### Calculated electron affinity, band gap and surface energy for films with (10-11) faces that contain oxygen

For this table we calculated the electron affinity, band gap and surface energy of 9 films with (10-11) faces that contain oxygen, using HSE06 as implemented in the unnamed code.

```
crystal          crystal structure    film  electron affinity (eV)  band gap (eV)  surface energy (J/m²)
GeO2(10-11)                 P3_121  13.8 Å                    6.53           2.16                   1.51
ZnGeO3(10-11)                  R-3   8.2 Å                    4.67           3.58                   1.37
CoAs2O6(10-11)               P-31m   9.1 Å                    4.64           3.70                   0.94
CaSnO3(10-11)                  R-3  13.6 Å                    2.30           3.75                   1.36
MgGeO3(10-11)                  R-3   8.2 Å                    2.83           4.17                   1.70
TiZnO3(10-11)                  R-3  16.7 Å                    3.10           4.65                   1.12
Sc6TeO12(10-11)                R-3  11.8 Å                    2.45           4.73                   1.45
ZrGe2O6(10-11)               P-31m  12.4 Å                    3.22           5.02                   1.14
SrTa2O6(10-11)               P-31m  10.4 Å                    2.18           5.99                   0.71
```

There is a general trend in the table for the electron affinity to be smaller where the band gap is larger. An example that goes the other way: the band gap of ZrGe2O6(10-11) (5.02 eV) is larger than that of CaSnO3(10-11) (3.75 eV), and still ZrGe2O6(10-11) has a larger electron affinity, 3.22 eV compared with 2.30 eV.

Although CoAs2O6(10-11) and CaSnO3(10-11) match closely in band gap, at 3.70 eV and 3.75 eV, they differ clearly in electron affinity, at 4.64 eV and 2.30 eV. Of the crystals in the table, 4 contain germanium. Their mean electron affinity is 4.31 eV, while the rest average 2.93 eV. The largest electron affinity in this set belongs to GeO2(10-11) (6.53 eV). The smallest belongs to SrTa2O6(10-11) (2.18 eV).